Table of calculated densities for crystals that contain fluorine

Calculations with VASP at the PBE level yielded the densities reported below for 6 crystals that contain fluorine. The mean atomic mass is not a calculated result but follows directly from the chemical formula.

```
crystal  structure  mean atomic mass (u)  density (g/cm³)
Ta2AlF3     P6/mmm                 74.31              9.0
Lu3Hf2F     P6/mmm                150.15              8.7
HfHF3       P4/mmm                 47.30              8.6
Cd3F        P4/mmm                 89.06              7.5
ScZnF2      P4/mmm                 37.08              4.4
AlClF2    P6_3/mmc                 25.11              1.6
```

A higher mean atomic mass is mostly found in crystals whose density is also higher. Not all pairs follow the trend. For Ta2AlF3, the density is higher than for Lu3Hf2F (9.0 g/cm³ against 8.7 g/cm³), while the mean atomic mass of Ta2AlF3 (74.31 u) is lower than that of Lu3Hf2F (150.15 u).

That Lu3Hf2F is less dense than Ta2AlF3 even though its atoms are heavier is explained by the space they occupy, namely 28.58 Å³ per atom against 13.73 Å³ for Ta2AlF3. Of all entries, Ta2AlF3 shows the highest density, 9.0 g/cm³, and AlClF2 the lowest, 1.6 g/cm³. The density of Lu3Hf2F (8.7 g/cm³) is close to that of HfHF3 (8.6 g/cm³), yet the two differ markedly in mean atomic mass, with 150.15 u against 47.30 u.